Net spin moments per atom of crystals of three elements

The table below lists the net spin moments per atom of 17 crystals of three elements, calculated with LDA in Quantum ESPRESSO. The crystal structures were relaxed beforehand with another method, PBE. Unlike the other columns, the mean atomic mass comes from the chemical formula, not from the calculations.

```
crystal	structure	net moment per atom (μB)	mean atomic mass (u)
Zn4Fe3Cu	Im-3m	0.000	62
Zn4Cr3Cu	Im-3m	0.000	60
IrMoO4	Cmmm	0.000	59
GaCuF4	R-3m	0.013	35
InCuF4	R-3m	0.019	42
VWSe4	Cmmm	0.056	92
TiRuO4	Cmmm	0.151	35
TiVO4	C2/c	0.165	27
TiVO4	Pmn2_1	0.167	27
MnPd6O8	Fm-3m	0.192	55
Ta3VO8	P2/m	0.210	60
HfV3O8	P-4m2	0.242	38
Na2Ti3Cl8	R-3m	0.460	36
RbVF3	P6_3/mmc	0.587	39
TiFeO3	R3c	0.800	30
BiFeO3	R3c	0.834	63
Fe5Pt2Ru	Cmmm	1.569	96
```

There is no clear tendency between mean atomic mass and net spin moment per atom among these crystals. Averaged over the 4 crystals that contain iron, the net spin moment per atom is 0.801 μB. The remaining crystals average 0.174 μB.